Computed mean nearest-neighbour distance and density for crystals of three elements

The 8 crystals of three elements in the table were treated with SevenNet-l3i5 in SevenNet 0.13.0, and their mean nearest-neighbour distance and density are given as calculated. The mean atomic mass is independent of the calculations, being determined by the formula.

```
crystal,mean atomic mass (u),mean nearest-neighbour distance (Å),density (g/cm³)
TaV3P4 (Cm),57,2.421,6.7
FeCoSi2 (P2_1),43,2.301,6.5
TaMoC2 (R-3m),75,2.216,11.5
HfNbO4 (R-3m),56,2.183,8.6
Hf3SnO8 (P2),65,2.050,8.7
Li3SbO3 (I-43m),27,1.943,3.8
MnBO3 (R-3c),23,1.524,4.0
GaBO3 (R-3c),26,1.514,4.8
```

Ordered by density, the crystals fall roughly into the same order of mean atomic mass. HfNbO4 is an exception: its density is higher than that of TaV3P4 (8.6 g/cm³ against 6.7 g/cm³), yet its mean atomic mass is lower (56 u against 57 u).

The lower density of TaV3P4 relative to HfNbO4, despite its heavier atoms, follows from the space each atom occupies: the volume per atom is 14.3 Å³ for TaV3P4 and 10.8 Å³ for HfNbO4. As density is mean atomic mass divided by volume per atom, the larger volume decides the comparison. A mean density of 6.0 g/cm³ is found for the 5 crystals that contain oxygen, compared with 8.2 g/cm³ for all others. Among these crystals, the density is highest for TaMoC2 (11.5 g/cm³) and lowest for Li3SbO3 (3.8 g/cm³).